For 11 point defects in crystals that contain molybdenum, maximum gap near the Fermi level and distance to the site's neighbours were computed at the rev-vdW-DF2 level with VASP, as listed below.

```json
[
  {"crystal": "W3MoSe8", "crystal structure": "P-6m2", "defect": "Sb-doped, cell of 36 atoms", "max. gap near the Fermi level (eV)": 0.728, "mean distance to neighbours (Å)": 2.75},
  {"crystal": "MoSe2", "crystal structure": "R3m", "defect": "As-doped, cell of 36 atoms", "max. gap near the Fermi level (eV)": 0.683, "mean distance to neighbours (Å)": 2.56},
  {"crystal": "MoTe2", "crystal structure": "P6_3/mmc", "defect": "W-doped, +2% biaxial strain in the (0001) plane, cell of 24 atoms", "max. gap near the Fermi level (eV)": 0.627, "mean distance to neighbours (Å)": 2.75},
  {"crystal": "MoTeSe", "crystal structure": "P6_3mc", "defect": "Sb-doped, cell of 24 atoms", "max. gap near the Fermi level (eV)": 0.563, "mean distance to neighbours (Å)": 2.79},
  {"crystal": "WMoTe4", "crystal structure": "P-3m1", "defect": "4.17% Bi", "max. gap near the Fermi level (eV)": 0.524, "mean distance to neighbours (Å)": 2.88},
  {"crystal": "WMoS4", "crystal structure": "Pmmn", "defect": "25% Al", "max. gap near the Fermi level (eV)": 0.521, "mean distance to neighbours (Å)": 2.41},
  {"crystal": "Mo2SeS3", "crystal structure": "P2_1/m", "defect": "Cl-doped, cell of 24 atoms", "max. gap near the Fermi level (eV)": 0.518, "mean distance to neighbours (Å)": 2.53},
  {"crystal": "WMo2Te6", "crystal structure": "P3m1", "defect": "Re-doped, cell of 36 atoms", "max. gap near the Fermi level (eV)": 0.472, "mean distance to neighbours (Å)": 2.70},
  {"crystal": "Mo2Te3Se", "crystal structure": "P3m1", "defect": "Sb-doped, cell of 24 atoms", "max. gap near the Fermi level (eV)": 0.454, "mean distance to neighbours (Å)": 2.74},
  {"crystal": "WMoTe3Se", "crystal structure": "P-3m1", "defect": "Bi-doped, cell of 36 atoms", "max. gap near the Fermi level (eV)": 0.385, "mean distance to neighbours (Å)": 2.88},
  {"crystal": "MoS2", "crystal structure": "P6_3/mmc", "defect": "12.5% Sb", "max. gap near the Fermi level (eV)": 0.335, "mean distance to neighbours (Å)": 2.54}
]
```

No clear relation between maximum gap near the Fermi level and distance to the site's neighbours appears in this table. Mean distance to the site's neighbours: 2.49 Å for the 3 entries that contain sulfur, 2.76 Å for the rest.